# Calculated maximum shift of a host atom and outward shift of the neighbours of point defects in crystals that contain aluminium

Below are 11 point defects in crystals that contain aluminium with their maximum shift of a host atom and outward shift of the neighbours, each calculated with PBEsol using VASP 6.6.1.

<table>
<tr><th>crystal</th><th>crystal structure</th><th>defect</th><th>max. shift of a host atom (Å)</th><th>mean outward shift of neighbours (Å)</th></tr>
<tr><td>AlIn2P2N</td><td>P3m1</td><td>Al vacancy, cell of 23 atoms</td><td>2.178</td><td>-0.6</td></tr>
<tr><td>AlInAs2</td><td>P-4m2</td><td>Al vacancy, cell of 31 atoms</td><td>0.300</td><td>-0.3</td></tr>
<tr><td>Al3GaAsP3</td><td>Cm</td><td>P vacancy (next to 2 Al and 2 Ga), −1% biaxial strain in the (001) plane, cell of 31 atoms</td><td>0.574</td><td>-0.2</td></tr>
<tr><td>Al5GaSb6</td><td>Pm</td><td>Sb vacancy (site 4 of 6), cell of 23 atoms</td><td>0.855</td><td>-0.2</td></tr>
<tr><td>Al2Ga4P3N3</td><td>P3m1</td><td>N vacancy (site 1 of 3), cell of 35 atoms</td><td>0.776</td><td>-0.1</td></tr>
<tr><td>Al2GaN3</td><td>Cm</td><td>N vacancy (site 1 of 6), cell of 35 atoms</td><td>0.099</td><td>-0.1</td></tr>
<tr><td>Al2Ga9InN12</td><td>Cm</td><td>N vacancy (site 1 of 8), cell of 23 atoms</td><td>0.324</td><td>-0.1</td></tr>
<tr><td>ScAl2GaO6</td><td>R3</td><td>Al-on-Ga antisite, cell of 40 atoms</td><td>0.069</td><td>-0.1</td></tr>
<tr><td>Al2Ga2GeO8</td><td>Cm</td><td>Ga vacancy (4-fold site), cell of 25 atoms</td><td>0.248</td><td>0.1</td></tr>
<tr><td>AlInSbP</td><td>P3m1</td><td>Al-on-P antisite, cell of 36 atoms</td><td>0.213</td><td>0.1</td></tr>
<tr><td>LiAl2Rh</td><td>Heusler</td><td>Al-on-Rh antisite, cell of 32 atoms</td><td>0.096</td><td>0.1</td></tr>
</table>

As a rule, the maximum shift of a host atom is smaller where the outward shift of the neighbours is larger, with some exceptions. Against the trend, the maximum shift of a host atom of the Ga vacancy in Al2Ga2GeO8 is larger than that of the Al-on-Ga antisite in ScAl2GaO6, 0.248 Å against 0.069 Å, although its outward shift of the neighbours is larger, 0.1 Å against -0.1 Å. Likewise, the N vacancy in Al2Ga4P3N3 has a larger outward shift of the neighbours than the Al vacancy in AlInAs2 (-0.1 Å against -0.3 Å) and still a larger maximum shift of a host atom (0.776 Å against 0.300 Å). A mean maximum shift of a host atom of 0.935 Å holds for the 4 crystals that contain phosphorus, against 0.284 Å for the rest.